This table covers 15 crystals of space group Cm. Its columns give the volume per atom and density. The numbers come from PBE+D3(BJ) calculations run in GPAW.

| crystal | volume per atom (Å³) | density (g/cm³) |
|---|---|---|
| Nb3Te5Se | 24.09 | 7.625 |
| Bi4TeSe3S2 | 28.21 | 7.444 |
| Bi5SbTe8Se | 32.49 | 7.723 |
| Al3Se2S | 23.61 | 3.177 |
| Hf2SiGeTe8 | 27.62 | 7.407 |
| ZrHf2Se3S3 | 23.00 | 6.268 |
| ReMoTe2S2 | 19.84 | 8.388 |
| Bi3SbTe5Se | 32.05 | 7.595 |
| TaWS4 | 17.90 | 7.624 |
| Hf2TeSe3 | 25.49 | 7.834 |
| Ga5In3Se8 | 26.32 | 5.224 |
| NbWSn2S8 | 20.43 | 5.220 |
| MoSeS | 18.40 | 6.225 |
| Sb4TeSe4O | 26.34 | 5.966 |
| HfSn2SeS5 | 22.92 | 5.274 |

Which crystal has the largest volume per atom? The answer is Bi5SbTe8Se, with 32.49 Å³. The smallest volume per atom is found for TaWS4, with 17.90 Å³. We looked for a connection between the volume per atom and the density. In this table, none is clearly visible. Density equals mean atomic mass divided by volume per atom. The factor 1.6605 turns u per Å³ into g/cm³.